We list below the electron affinity, ionisation energy and mean nearest-neighbour distance of 9 sheets that contain chlorine. None of these numbers is measured: all come from r2SCAN+rVV10 calculations run in VASP.

| crystal | form | electron affinity (eV) | ionisation energy (eV) | mean nearest-neighbour distance (Å) |
|---|---|---|---|---|
| CdCl2 | 5 layers | 4.563 | 8.14 | 2.484 |
| Bi2BrClO2 | single layer | 4.629 | 7.59 | 2.584 |
| Mg3ICl5 | single layer | 1.706 | 7.52 | 2.539 |
| CrCl3 | 2 layers | 4.941 | 7.38 | 2.344 |
| ScTeCl | single layer | 4.970 | 7.26 | 2.451 |
| CoCl2 | single layer | 5.389 | 6.90 | 2.427 |
| GaTeCl | single layer | 4.109 | 6.80 | 2.326 |
| CrClO | 2 layers | 4.938 | 6.43 | 2.091 |
| Sc2CCl2 | 3 layers | 5.012 | 6.13 | 2.435 |

The ionisation energy ranges from 6.13 eV for Sc2CCl2 up to 8.14 eV for CdCl2. Crystals with a higher ionisation energy mostly have a larger mean nearest-neighbour distance as well. CrCl3 and Sc2CCl2 go against the tendency. Although the ionisation energy of CrCl3 is higher (7.38 eV versus 6.13 eV), its mean nearest-neighbour distance is smaller than that of Sc2CCl2 (2.344 Å versus 2.435 Å).